### Crystals that contain aluminium: net spin moment per atom, mean nearest-neighbour distance and density

For 7 crystals that contain aluminium, the net spin moment per atom, mean nearest-neighbour distance and density were calculated with PBEsol using VASP 6.6.1, and the results are given below. Mean atomic masses come from the formulas, not from the calculations.

| crystal | mean atomic mass (u) | net moment per atom (μB) | mean nearest-neighbour distance (Å) | density (g/cm³) |
|---|---|---|---|---|
| Mn2AlAu (P4/mmm) | 83.5 | 0.0 | 2.68 | 9.552 |
| AlCoCu (Imma) | 49.8 | 0.3 | 2.46 | 6.785 |
| Al2FeMo3 (P4mm) | 66.3 | 0.1 | 2.59 | 7.758 |
| Ti2AlGaO6 (R3) | 28.8 | 0.2 | 1.92 | 4.866 |
| Eu2Al3Ga (R-3m) | 75.8 | 2.3 | 2.95 | 6.103 |
| AlFe (P2_13) | 41.4 | 0.7 | 2.35 | 5.596 |
| Al2CoAg (P4mm) | 55.2 | 0.2 | 2.49 | 6.521 |

The largest mean nearest-neighbour distance in the table belongs to Eu2Al3Ga, at 2.95 Å, and the smallest to Ti2AlGaO6, at 1.92 Å. Across the table, the mean nearest-neighbour distance tends to be larger in crystals whose mean atomic mass is higher. The tendency does not hold for Mn2AlAu and Eu2Al3Ga. Although the mean atomic mass of Mn2AlAu, 83.5 u, is higher than that of Eu2Al3Ga, 75.8 u, its mean nearest-neighbour distance of 2.68 Å is smaller than the 2.95 Å of Eu2Al3Ga.